### Point defects in crystals that contain tellurium: defect formation energy and maximum atomic spin moment

We calculated the defect formation energy and maximum atomic spin moment of 8 point defects in crystals that contain tellurium. The method was PBEsol, and the program was VASP 6.6.1.

| crystal | crystal structure | defect | defect formation energy (eV) | max. spin moment of an atom (μB) |
|---|---|---|---|---|
| Bi2Te3 | – | Bi vacancy, sheet, cell of 34 atoms | 2.9 | 0.1 |
| AlInHgTe4 | I-4 | Te-on-In antisite, cell of 35 atoms | 2.2 | 0.2 |
| Cs2TeCl6 | Fm-3m | Te-on-Cl antisite, cell of 36 atoms | 2.8 | 0.4 |
| Na2Cu2TeO6 | C2/m | Cu vacancy, cell of 32 atoms | 1.6 | 0.5 |
| MnTe | NiAs type | Te interstitial, cell of 37 atoms | 3.1 | 3.7 |
| Mn2ZnTe3 | P-3m1 | Zn-on-Te antisite (next to 6 Mn), cell of 24 atoms | 1.5 | 3.8 |
| MgMn3Te4 | P-4m2 | Mn vacancy (site 1 of 2), cell of 31 atoms | 1.1 | 4.1 |
| MnBi2Te4 | – | Mn-on-Bi antisite, sheet, cell of 28 atoms | 0.7 | 4.2 |

Of all crystals listed, the Te interstitial in MnTe has the highest defect formation energy (3.1 eV). The Mn-on-Bi antisite in MnBi2Te4 has the lowest defect formation energy (0.7 eV). There is an inverse tendency between defect formation energy and maximum atomic spin moment. Crystals with a higher defect formation energy mostly show a smaller maximum atomic spin moment. The trend does not hold for the Te interstitial in MnTe and the Te-on-In antisite in AlInHgTe4. The Te interstitial in MnTe has a higher defect formation energy than the Te-on-In antisite in AlInHgTe4 (3.1 eV and 2.2 eV). Its maximum atomic spin moment of 3.7 μB is still larger than the 0.2 μB of the Te-on-In antisite in AlInHgTe4. The 4 crystals that contain manganese have a mean defect formation energy of 1.6 eV. For the others, the mean is 2.4 eV.